The table below lists 10 point defects in crystals that contain aluminium together with their distance to the site's neighbours and change in volume per atom, all of which were calculated with GFN1-xTB in tblite.

```
crystal      crystal structure                      defect  mean distance to neighbours (Å)  change in volume (%)
AlGaIn2P4                 P3m1  Si-doped, cell of 32 atoms                           2.3209                   0.0
Al2Ga3As2P3                 Cm                      25% Mg                           2.5053                   0.6
Al2GaAsP2                 Imm2  Mg-doped, cell of 30 atoms                           2.5077                   0.6
GaAl3As4                    Cm  Mg-doped, cell of 32 atoms                           2.5082                  -0.1
Al6As5P                     Pm  Zn-doped, cell of 24 atoms                           2.5176                   1.2
AlInAsP                    R3m  Ge-doped, cell of 28 atoms                           2.5248                  -0.1
AlAs                  wurtzite                      25% Zn                           2.5398                   3.4
AlGa2As2P                 Imm2  Se-doped, cell of 30 atoms                           2.5647                   2.5
Al3BAs4                   Amm2  Zn-doped, cell of 32 atoms                           2.6189                   3.0
Al2GaAs3                  P3m1  Te-doped, cell of 24 atoms                           2.7111                   3.7
```

- If we order the crystals by change in volume per atom, we see that those with a larger change in volume per atom mostly also have a larger distance to the site's neighbours, though not in every case.
- Al2Ga3As2P3 with 25% Mg and Ge-doped AlInAsP run against this tendency. Al2Ga3As2P3 with 25% Mg has the larger change in volume per atom (0.6 % against -0.1 %), while its distance to the site's neighbours of 2.5053 Å is smaller than the 2.5248 Å of Ge-doped AlInAsP.
- If we separate out the 6 crystals that contain phosphorus, their mean change in volume per atom is 0.8 %, while the others average 2.5 %.